Films that contain germanium: ionisation energy and band gap

The table below lists the ionisation energy and band gap of 6 films that contain germanium. I calculated all values with PBE+rVV10L in VASP. The geometries were relaxed beforehand, using PBEsol.

```
crystal         crystal structure             film  ionisation energy (eV)  band gap (eV)
Ge2Sb2Te5(010)                 Cm            6.0 Å                    4.32          0.509
BeGeAs2(11-20)                R3m            3.8 Å                    5.31          0.892
GeO2(001)                  rutile            5.8 Å                    8.18          2.262
SiGe3Sn2(100)                Imm2  8.3 Å, H-capped                    4.41          0.444
MgGeO3(0001)                  R-3           13.8 Å                    5.82          3.764
ZrGeO4(001)                I4_1/a            5.3 Å                    7.41          3.612
```

If I sort the table by band gap, MgGeO3(0001) comes out on top at 3.764 eV and SiGe3Sn2(100) at the bottom at 0.444 eV. The band gap and the ionisation energy largely move in step: the larger the one, the higher the other, as a rule. The rule does not hold for MgGeO3(0001) compared with GeO2(001). Its band gap is larger (3.764 eV versus 2.262 eV), but its ionisation energy is lower (5.82 eV versus 8.18 eV). Splitting the table in two, I get a mean band gap of 3.213 eV for the 3 crystals that contain oxygen and of 0.615 eV for the rest.